## Computed mean nearest-neighbour distance and density for crystals of space group P4_2/nmc

We calculated the mean nearest-neighbour distance and density of 10 crystals of space group P4_2/nmc with PET-MAD-S 1.6, running the calculations in UPET 0.3.1. The table gathers the results. One column needs no calculation at all: the mean atomic mass comes straight from the formula.

\begin{tabular}{lrrr}
\hline
crystal & mean nearest-neighbour distance (Å) & mean atomic mass (u) & density (g/cm³) \\
\hline
TiO2 & 1.88 & 26.62 & 4.465 \\
SnO2 & 2.02 & 50.24 & 7.295 \\
HfO2 & 2.06 & 70.16 & 10.481 \\
ZrO2 & 2.07 & 41.07 & 6.031 \\
Sn2OF2 & 2.23 & 58.28 & 5.622 \\
TiS2 & 2.37 & 37.33 & 3.297 \\
HfS2 & 2.50 & 80.87 & 6.511 \\
TiSe2 & 2.51 & 68.60 & 5.193 \\
HfSe2 & 2.63 & 112.14 & 7.767 \\
ZrSe2 & 2.65 & 83.06 & 5.620 \\
\hline
\end{tabular}

In this table, mean atomic mass and mean nearest-neighbour distance tend to move in the same direction, with a higher mean atomic mass in most cases pairing with a larger mean nearest-neighbour distance. Not every pair follows this rule. HfO2 has a higher mean atomic mass than TiS2 (70.16 u against 37.33 u), yet its mean nearest-neighbour distance is smaller: 2.06 Å against 2.37 Å. Of all the crystals listed, ZrSe2 has the largest mean nearest-neighbour distance and TiO2 the smallest mean nearest-neighbour distance, with 2.65 Å and 1.88 Å.